Table of band gap and formation energy for crystals of space group Cm that contain phosphorus

The table lists 6 crystals of space group Cm that contain phosphorus with their band gap and formation energy. All values were calculated with vdW-DF-C09 in SIESTA 5.4.2.

| crystal | band gap (eV) | formation energy (eV/atom) |
|---|---|---|
| Al3Ga3P2N4 | 0.000 | -0.81 |
| YAl3P4 | 1.504 | -0.62 |
| Al3In3P2N4 | 0.000 | -0.55 |
| Al7InAs3P5 | 1.409 | -0.50 |
| Ga7InAs3P5 | 0.882 | -0.32 |
| AlIn3As2P2 | 0.555 | -0.26 |

In this table, the band gap and the formation energy show no clear relation.